Minimum optical phonon frequency, volume per atom, elastic constant C13 and elastic constant C44 of crystals of space group P4/mmm, as calculated

The table below lists 9 crystals of space group P4/mmm with their minimum optical phonon frequency, volume per atom, elastic constant C13 and elastic constant C44. All of these values come from MACE-MPA-0 calculations run in MACE.

| crystal | min. optical phonon at Γ (cm⁻¹) | volume per atom (Å³) | C13 (GPa) | C44 (GPa) |
|---|---|---|---|---|
| Fe2CoRu | 140 | 12.33 | 166 | 132.9 |
| Sr2TaRuO6 | 66 | 13.29 | 107 | 56.6 |
| NiW | 117 | 13.41 | 222 | 145.4 |
| Ni2Si5 | 38 | 13.58 | 94 | 52.3 |
| NaLaZr2O6 | -97 | 14.37 | 106 | 46.9 |
| LaMgNO | -253 | 15.03 | 57 | 57.3 |
| RbScHf2O6 | -169 | 15.20 | 47 | 43.3 |
| Zr2PC | -79 | 15.87 | 45 | 80.0 |
| Ge2TeSe | -111 | 24.87 | 9 | 17.4 |

- As a rough pattern, crystals with a larger volume per atom tend to have a lower minimum optical phonon frequency, though not every pair follows it.
- One pair that breaks the pattern is Zr2PC and LaMgNO. The volume per atom of Zr2PC is 15.87 Å³ and that of LaMgNO is 15.03 Å³, yet the minimum optical phonon frequency of Zr2PC, -79 cm⁻¹, is higher than the -253 cm⁻¹ of LaMgNO.
- The minimum optical phonon frequency spans from -253 cm⁻¹ for LaMgNO up to 140 cm⁻¹ for Fe2CoRu.
- Averaged over the 4 crystals that contain oxygen, the minimum optical phonon frequency is -113 cm⁻¹. Over the remaining crystals it is 21 cm⁻¹.

A quick reading rule for phonon tables like this one is that negative means imaginary. An imaginary frequency, in turn, means the structure is not stable in the form we gave it.